**A table of maximum zone-centre phonon frequency without LO shift and mean nearest-neighbour distance for crystals of space group R-3m**

The maximum zone-centre phonon frequency without LO shift and mean nearest-neighbour distance of 6 crystals of space group R-3m were calculated with LDA in SIESTA 5.4.2, and the results are collected in the following table. Note that the column for the mean atomic mass comes from the formula alone and not from the calculations.

```
crystal     max. phonon at Γ, no LO shift (cm⁻¹)  mean nearest-neighbour distance (Å)  mean atomic mass (u)
PbBi                                       78.84                               3.1803                   208
CuPt                                      260.22                               2.6122                   129
MgZnS2                                    469.60                               2.2283                    38
HgPbS2                                    250.66                               2.7755                   118
Al4NiRhMo2                                364.39                               2.5483                    58
ZrTa                                      199.50                               2.9966                   136
```

The maximum zone-centre phonon frequency without LO shift ranges from 78.84 cm⁻¹ for PbBi up to 469.60 cm⁻¹ for MgZnS2. The ranking by maximum zone-centre phonon frequency without LO shift is the exact reverse of the ranking by mean nearest-neighbour distance for every crystal in the table.